## Calculated Poisson's ratio, longitudinal speed of sound and Young's modulus for crystals of three elements

We calculated the Poisson's ratio, longitudinal speed of sound and Young's modulus of 10 crystals of three elements with MACE-MPA-0, using MACE. The results are summarized in the table.

| crystal | Poisson's ratio | longitudinal speed of sound (km/s) | Young's modulus (GPa) |
|---|---|---|---|
| Al8CuAg3 (C222) | 0.391 | 4.82 | 56 |
| Zr3GeSn2 (Cm) | 0.349 | 4.44 | 91 |
| CoNiPd2 (Cm) | 0.328 | 5.11 | 183 |
| InFeCo2 (Heusler) | 0.326 | 5.38 | 177 |
| SiSn6O8 (F-43m) | 0.309 | 2.81 | 29 |
| Sn5Te2Se3 (R-3m) | 0.294 | 3.39 | 53 |
| Sc2PI3 (P4/mmm) | 0.243 | 3.99 | 61 |
| ScZrAl6 (Fm-3m) | 0.240 | 7.10 | 153 |
| Sc5In2N7 (C2/m) | 0.216 | 7.91 | 306 |
| Si3SeO8 (C2) | 0.037 | 5.02 | 67 |

On the whole, the Young's modulus and the longitudinal speed of sound rise together: a higher Young's modulus mostly goes with a higher longitudinal speed of sound. The trend does not hold for CoNiPd2 and ScZrAl6. Although CoNiPd2 has a higher Young's modulus (183 GPa versus 153 GPa), its longitudinal speed of sound is lower, at 5.11 km/s compared with 7.10 km/s. The mean Young's modulus is 58 GPa among the 3 crystals that contain tin and 143 GPa among those that do not. Of all entries, SiSn6O8 shows the lowest Young's modulus, 29 GPa, while Sc5In2N7 shows the highest, 306 GPa.